### Crystals of space group P2/c that contain oxygen: lattice parameter c and longitudinal speed of sound

The table below lists the lattice parameter c and longitudinal speed of sound of 7 crystals of space group P2/c that contain oxygen, calculated with SevenNet-0 in SevenNet 0.13.0.

\begin{tabular}{lrr}
\hline
crystal & c (Å) & longitudinal speed of sound (km/s) \\
\hline
NbGaO4 & 5.020 & 6.8 \\
TaAuO4 & 5.118 & 3.0 \\
NbInO4 & 5.221 & 6.1 \\
TaInO4 & 5.224 & 5.5 \\
HfTiO & 5.306 & 5.8 \\
YNbO4 & 5.377 & 6.2 \\
TaVBi2O8 & 6.251 & 4.9 \\
\hline
\end{tabular}

The longitudinal speed of sound is highest for NbGaO4 and lowest for TaAuO4, at 6.8 km/s and 3.0 km/s respectively. No clear trend connects the lattice parameter c with the longitudinal speed of sound for these crystals.